Calculated mean nearest-neighbour distance, transverse speed of sound and Poisson's ratio of crystals that contain magnesium

This table summarises the mean nearest-neighbour distance, transverse speed of sound and Poisson's ratio of 17 crystals that contain magnesium. The values are not measured but were calculated with MACE-MPA-0 in MACE.

```
crystal         structure  mean nearest-neighbour distance (Å)  transverse speed of sound (km/s)  Poisson's ratio
MgCd4O5               R3m                                 2.15                               1.9             0.39
Mg2AgBiO4          Pmc2_1                                 2.08                               1.9             0.38
MgZn2HgO4              Cm                                 2.03                               2.2             0.36
MgTe          zinc blende                                 2.81                               1.8             0.35
Ca3MgSe4             Imm2                                 2.80                               2.1             0.34
Mg2Zn3O5               Cm                                 1.99                               3.2             0.34
Mg3Se2S             I-4m2                                 2.54                               2.5             0.34
MgCdSi2As2P2          P-4                                 2.39                               2.7             0.34
Mg2ZnCdTe4             Cm                                 2.77                               1.8             0.33
MgZn2CdTe4          P-4m2                                 2.74                               1.8             0.33
MgZnSnO4             Pmma                                 2.02                               3.2             0.32
MgSnN2                R3m                                 2.07                               3.4             0.31
Mg3Al2SnO8             Cm                                 1.94                               4.2             0.31
Mg2Cd4Se3S3         P-3m1                                 2.75                               2.3             0.31
Mg2HfSnO6              R3                                 2.06                               3.5             0.28
Mg4Zn3O7             C2/m                                 2.13                               4.3             0.27
SrMgS2               R-3m                                 2.77                               3.2             0.26
```

A higher Poisson's ratio is, for the most part, accompanied by a lower transverse speed of sound. MgZn2HgO4 departs from this tendency. Its Poisson's ratio is higher than that of Mg2ZnCdTe4 (0.36 against 0.33), yet its transverse speed of sound is higher (2.2 km/s against 1.8 km/s).

Another such case is that of Mg2Zn3O5 and Mg2Cd4Se3S3. The Poisson's ratio of Mg2Zn3O5, 0.34, is higher than that of Mg2Cd4Se3S3, 0.31, whereas the transverse speed of sound of Mg2Zn3O5 (3.2 km/s) is higher than that of Mg2Cd4Se3S3 (2.3 km/s). The Poisson's ratio ranges from 0.26 for SrMgS2 to 0.39 for MgCd4O5.